The electron affinity and minimum direct gap in this table rest on calculations with PBE in GPAW 26.7.0 and cover 17 films that contain sulfur.

\begin{tabular}{lrrrr}
\hline
crystal & crystal structure & film & electron affinity (eV) & minimum direct gap (eV) \\
\hline
PtS(101) & P4\_2/mmc & 9.2 Å & 5.13 & 0.6 \\
SnS2(001) & Fd-3m & 10.5 Å & 5.11 & 0.9 \\
HgS(10-10) & wurtzite & 11.0 Å & 5.08 & 0.5 \\
ZnCdHg2S4(010) & Cm & 10.3 Å & 4.68 & 1.1 \\
CdS(110) & – & 15 Å, S at the surface & 4.56 & 1.4 \\
MgHg2SeS2(11-20) & P3m1 & 6.4 Å & 4.41 & 1.4 \\
CuAgS(010) & Cmcm & 10.3 Å & 4.33 & 0.9 \\
PbSnS2(10-10) & R-3m & 7.3 Å & 4.20 & 0.9 \\
Cd4Se3S(010) & Cm & 6.5 Å & 4.13 & 1.8 \\
ZnCdSeS(11-20) & P3m1 & 6.2 Å & 3.97 & 2.0 \\
Pb2TeS(110) & P4/mmm & 12.6 Å & 3.87 & 0.7 \\
Zn3TeSeS(11-20) & P3m1 & 8.2 Å & 3.73 & 1.8 \\
LiAlS2(11-20) & R3m & 7.6 Å & 3.51 & 2.6 \\
Mg2Zn8Te5S5(11-20) & – & 8 Å, Te at the surface & 3.32 & 2.3 \\
Zn2TeS(11-20) & R3m & 4.1 Å & 3.17 & 2.6 \\
ZrSO(001) & P2\_13 & 11.5 Å & 2.91 & 2.0 \\
CsGaS2(001) & C2/c & 13.8 Å & 2.59 & 2.6 \\
\hline
\end{tabular}

At 5.13 eV, the electron affinity of PtS(101) is the largest in the table. The smallest electron affinity belongs to CsGaS2(001), with 2.59 eV. The table shows a tendency for the minimum direct gap to be smaller when the electron affinity is larger. CdS(110) runs against this trend. Its electron affinity is larger than that of Pb2TeS(110) (4.56 eV against 3.87 eV), yet its minimum direct gap is larger (1.4 eV against 0.7 eV). With electron affinities of 4.20 eV and 4.13 eV, PbSnS2(10-10) and Cd4Se3S(010) are close in electron affinity. Their minimum direct gaps, 0.9 eV and 1.8 eV, are not.